# Minimum direct gaps of crystals that contain aluminium

For 15 crystals that contain aluminium, the minimum direct gaps were calculated with RS-DDH in VASP. The results are listed in the table below. All calculations used structures previously relaxed with r2SCAN. Unlike the calculated properties, the mean atomic mass requires nothing beyond the formula.

| crystal | mean atomic mass (u) | minimum direct gap (eV) |
|---|---|---|
| AlN (P4_2/mnm) | 20.49 | 5.785 |
| AlAs (zinc blende) | 50.95 | 2.797 |
| AlP (P4_2/mnm) | 28.98 | 2.594 |
| AlSiP (P3m1) | 28.68 | 2.535 |
| Al3As2P (I-4m2) | 43.63 | 2.501 |
| InAlN2 (Pmn2_1) | 42.45 | 2.428 |
| AlInP2 (Pmn2_1) | 50.94 | 2.245 |
| AlGa2AsP2 (I-4m2) | 50.55 | 2.085 |
| Al3SbAs2 (I-4m2) | 58.76 | 1.730 |
| AlGa5As2P4 (P3m1) | 54.11 | 1.504 |
| AlSb (P4_2/mnm) | 74.37 | 1.464 |
| AlIn2AsP2 (I-4m2) | 65.58 | 1.446 |
| AlB2AsP2 (I-4m2) | 30.91 | 1.349 |
| InAlSb2 (Pmn2_1) | 96.33 | 0.951 |
| AlIn5As2P4 (P3m1) | 72.90 | 0.678 |

- In most of the table, where the mean atomic mass is higher, the minimum direct gap is smaller.
- The tendency does not hold for AlAs and AlB2AsP2. The mean atomic mass of AlAs, 50.95 u, is higher than that of AlB2AsP2, 30.91 u, but its minimum direct gap, 2.797 eV, is larger than the 1.349 eV of AlB2AsP2.
- No crystal in the table exceeds the minimum direct gap of AlN, which is 5.785 eV, and none falls below that of AlIn5As2P4, which is 0.678 eV.